**Summary of calculated minimum optical phonon frequency, density and band gap in crystals that contain nitrogen**

Below are 12 crystals that contain nitrogen with their minimum optical phonon frequency, density and band gap, each calculated with PBE using VASP.

```
crystal     structure  min. optical phonon at Γ (cm⁻¹)  density (g/cm³)  band gap (eV)
NaNO3             R32                             45.2              2.1            2.8
Lu2InN3          Immm                             95.8             10.5            1.5
Sc3InN4          Pmmm                            119.9              5.3            0.7
Ga3AlN4          Cmmm                            146.9              6.4            0.7
Sc3Al2InN6       P4mm                           -106.0              4.9            0.4
YScAlN3          I4mm                           -222.5              4.7            0.4
Sr6BiAsN2       Fm-3m                            -31.2              5.0            0.4
Sc4GaN5        I4/mmm                            -60.4              4.7            0.2
Ta4C3N          Pm-3m                            115.8             14.4            0.0
Al3BAs2N2        Pmm2                           -595.9              3.9            0.0
In2PN           P-4m2                             85.0              5.5            0.0
Zr2TaNbN4       P-6m2                             91.2              9.4            0.0
```

As a rule, the density is higher where the minimum optical phonon frequency is higher, with some exceptions. The trend does not hold for NaNO3 and Sc3Al2InN6. With 45.2 cm⁻¹ against -106.0 cm⁻¹, NaNO3 has the higher minimum optical phonon frequency, and still its density, at 2.1 g/cm³, is lower than that of Sc3Al2InN6, at 4.9 g/cm³. A second exception is Sc3InN4 against Zr2TaNbN4: Sc3InN4 has the higher minimum optical phonon frequency (119.9 cm⁻¹ against 91.2 cm⁻¹), yet its density of 5.3 g/cm³ is lower than the 9.4 g/cm³ of Zr2TaNbN4. Of all the crystals listed, Ga3AlN4 has the highest minimum optical phonon frequency (146.9 cm⁻¹) and Al3BAs2N2 the lowest (-595.9 cm⁻¹).

With PBE, expect volumes slightly above the measured values and therefore densities slightly below them. In the phonon table, a negative frequency stands for an imaginary one. Any such entry means the structure is not stable in this form.